## Density of states near the Fermi level, substitution energy and distance to the site's neighbours for cadmium-doped crystals

The density of states near the Fermi level, substitution energy and distance to the site's neighbours below were calculated for 12 cadmium-doped crystals with r2SCAN, using the unnamed plane-wave code.

```
crystal   crystal structure                      defect  DOS within 0.4 eV of the Fermi level (states/eV per atom)  substitution energy (eV)  mean distance to neighbours (Å)
Sc6In2O               Fm-3m  Cd-doped, cell of 36 atoms                                                        1.0                      0.64                            3.170
InPd3                I4/mmm  Cd-doped, cell of 32 atoms                                                        0.5                      0.76                            2.836
Ti2InN             P6_3/mmc  Cd-doped, cell of 32 atoms                                                        0.5                      0.25                            3.028
AlFeCo2             Heusler  Cd-doped, cell of 32 atoms                                                        0.5                      2.92                            2.535
In                   I4/mmm  Cd-doped, cell of 27 atoms                                                        0.4                      0.13                            3.305
Mg2TaPt3             P4/mmm  Cd-doped, cell of 24 atoms                                                        0.4                      0.91                            2.845
Ti4O5                  I4/m  Cd-doped, cell of 36 atoms                                                        0.4                      4.16                            2.212
CuAu                 P4/mmm  Cd-doped, cell of 32 atoms                                                        0.3                      0.09                            2.776
Ag6Au7                 R-3m  Cd-doped, cell of 52 atoms                                                        0.2                     -0.34                            3.243
NbAlRu2             Heusler  Cd-doped, cell of 32 atoms                                                        0.2                      2.64                            2.739
NbAl3                I4/mmm  Cd-doped, cell of 36 atoms                                                        0.2                      1.28                            2.858
BaIn9Ir2             P6/mmm  Cd-doped, cell of 24 atoms                                                        0.2                      0.08                            3.155
```

- The substitution energy is highest for Cd-doped Ti4O5, at 4.16 eV, and lowest for Cd-doped Ag6Au7, at -0.34 eV.
- A higher substitution energy tends to go with a smaller distance to the site's neighbours.
- Against this tendency, the substitution energy of Cd-doped Sc6In2O exceeds that of Cd-doped CuAu (0.64 eV against 0.09 eV), while its distance to the site's neighbours is larger: 3.170 Å against 2.776 Å.
- The 3 entries that contain aluminium average 2.28 eV in substitution energy, against 0.74 eV for all other entries.

All defects are neutral, with energies referring to atoms exchanged with the pure elements.